## Films with (100) faces, work function and density of states near the Fermi level

For 14 films with (100) faces, work function and density of states near the Fermi level were calculated with PBEsol in GPAW, and the table gives the results. All calculations use structures relaxed with PBE.

```
crystal        crystal structure                    film  work function (eV)  DOS within 0.2 eV of the Fermi level (states/eV per atom)
TiRuO4(100)                 Cmmm                   6.5 Å               5.868                                                       0.61
Pd2SiGe(100)              Pmn2_1                   3.5 Å               4.882                                                       0.42
Rh3Ge2As(100)                  –  9 Å, As at the surface               4.843                                                       0.62
Si2GeC(100)               Pmn2_1                   5.2 Å               4.782                                                       0.46
CoAuSi2(100)              Pmn2_1                   5.3 Å               4.550                                                       0.53
WSiGe(100)                  Cmcm                   9.3 Å               4.514                                                       0.52
HfPtGe2(100)              Pmn2_1                   7.7 Å               4.446                                                       0.67
TaAl3(100)                I4/mmm                   9.7 Å               4.435                                                       0.45
TiGa3(100)                I4/mmm                   3.8 Å               4.193                                                       0.82
TiTaSiGe(100)               Pmmn                   7.2 Å               4.102                                                       0.55
InBi(100)                 P4/nmm                  14.9 Å               4.059                                                       0.43
Al2Cd(100)                I4/mmm                   9.1 Å               3.983                                                       0.37
ScAuGe(100)               P4/nmm                   4.8 Å               3.816                                                       0.66
BaNi2As2(100)             I4/mmm                   8.3 Å               3.765                                                       0.87
```

Density of states near the Fermi level ranges from 0.37 states/eV per atom for Al2Cd(100) to 0.87 states/eV per atom for BaNi2As2(100). Across these crystals, density of states near the Fermi level and work function appear unrelated.